Below you will find 8 crystals of space group R-3m. Their Drude plasma energy, mean nearest-neighbour distance and elastic constant C44 were calculated with PBEsol, and the unnamed code was the program used.

```
crystal,Drude plasma energy (eV),mean nearest-neighbour distance (Å),C44 (GPa)
Mg3In2,8.67,3.009,5.2
AuPt,6.91,2.807,32.9
Sc2GeTe,2.76,2.766,58.7
Sc2AsSe,4.77,2.683,74.3
TiW4,5.64,2.705,130.1
LuZrN2,6.46,2.293,182.9
ScHfN2,6.78,2.235,192.8
ScTiN2,5.82,2.141,200.0
```

The largest mean nearest-neighbour distance belongs to Mg3In2, at 3.009 Å. At the other end sits ScTiN2, whose mean nearest-neighbour distance of 2.141 Å is the smallest in the table. Next, compare mean nearest-neighbour distance and elastic constant C44. In this table, a larger mean nearest-neighbour distance usually goes along with a lower elastic constant C44. Exceptions do occur, such as TiW4 compared with Sc2AsSe. With 2.705 Å against 2.683 Å, TiW4 has the larger mean nearest-neighbour distance, but its elastic constant C44 (130.1 GPa) is higher than that of Sc2AsSe (74.3 GPa).